Table of point defects in crystals that contain zinc with their change in volume per atom and distance to the site's neighbours

The following table collects calculated change in volume per atom and distance to the site's neighbours for 8 point defects in crystals that contain zinc. We obtain them with PET-OMat-S in UPET 0.3.1.

| crystal | crystal structure | defect | change in volume (%) | mean distance to neighbours (Å) |
|---|---|---|---|---|
| ZnSe | I-4m2 | 12.5% In, −1% biaxial strain in the (001) plane | 4.1 | 2.670 |
| Mg3Zn5S8 | Pm | Al-doped, cell of 32 atoms | -0.1 | 2.316 |
| ZnSnO3 | R3c | Cu-doped, cell of 40 atoms | -0.2 | 2.048 |
| NaZnP | P4/nmm | Cu-doped, +3% biaxial strain in the (001) plane, cell of 24 atoms | -0.3 | 2.525 |
| Cu2ZnSnSe4 | I-42m | Ni-doped, cell of 32 atoms | -0.4 | 2.357 |
| MgZn2Hg2Te5 | I-4m2 | Au-doped, cell of 50 atoms | -0.5 | 2.766 |
| MgZnSe2 | P6_3mc | Cu-doped, +1.2% biaxial strain in the (0001) plane, cell of 32 atoms | -0.7 | 2.456 |
| Zn3Cd2S5 | R3m | B-doped, cell of 30 atoms | -2.8 | 2.009 |

Knowing the distance to the site's neighbours of a crystal in this table tells us little about its change in volume per atom. The smallest change in volume per atom belongs to B-doped Zn3Cd2S5 (-2.8 %), the largest change in volume per atom to ZnSe with 12.5% In (4.1 %). Crystals that contain selenium, 3 in this table, reach a mean change in volume per atom of 1.0 %, while the others average -0.8 %.